## Calculated lattice parameter c, mean nearest-neighbour distance and elastic constant C12 for crystals with the wurtzite structure

We use tblite with GFN1-xTB to calculate the lattice parameter c, mean nearest-neighbour distance and elastic constant C12 of 11 crystals with the wurtzite structure. The table shows the results.

```
crystal,c (Å),mean nearest-neighbour distance (Å),C12 (GPa)
BN,4.208,1.564,169.15
GeC,5.396,2.005,93.32
BP,5.336,1.979,76.51
BAs,5.496,2.037,73.33
AlAs,6.495,2.415,54.32
BeTe,6.449,2.404,53.46
CuCl,6.403,2.385,51.55
SiSn,7.061,2.611,51.53
BeSe,5.980,2.227,48.63
CuI,7.196,2.682,43.21
CuBr,6.752,2.515,42.80
```

Every crystal holds the same place in the ranking by mean nearest-neighbour distance as in the ranking by lattice parameter c. The series BN 4.208 Å, BP 5.336 Å, BAs 5.496 Å replaces one element by the next one down its group, and each step raises the lattice parameter c.

The lattice parameter c ranges from 4.208 Å for BN up to 7.196 Å for CuI. The 3 crystals that contain boron have a mean lattice parameter c of 5.013 Å, while the others average 6.466 Å.